The table below lists the net spin moment per atom and density of states near the Fermi level of 6 films with (100) faces. All values were calculated with PBEsol in Quantum ESPRESSO.

| crystal | crystal structure | film | net moment per atom (μB) | DOS within 0.2 eV of the Fermi level (states/eV per atom) |
|---|---|---|---|---|
| FeNi(100) | P4/nmm | 6.1 Å | 1.7 | 1.111 |
| FeCoNi3(100) | – | 7 Å, Co at the surface | 1.3 | 1.375 |
| MgMnGe(100) | P4/nmm | 5.7 Å | 0.8 | 0.685 |
| NiCu(100) | C2/m | 13.6 Å | 0.2 | 1.070 |
| Ti2Nb2SO7(100) | – | 13 Å, S at the surface | 0.0 | 0.501 |
| CdCoAs(100) | P4/nmm | 6.0 Å | 0.0 | 0.820 |

Crystals with a higher density of states near the Fermi level tend to have a larger net spin moment per atom as well, though the trend has exceptions. A case that breaks the pattern is FeCoNi3(100). Its density of states near the Fermi level of 1.375 states/eV per atom is higher than the 1.111 states/eV per atom of FeNi(100), and yet its net spin moment per atom, at 1.3 μB, is smaller than the 1.7 μB of FeNi(100).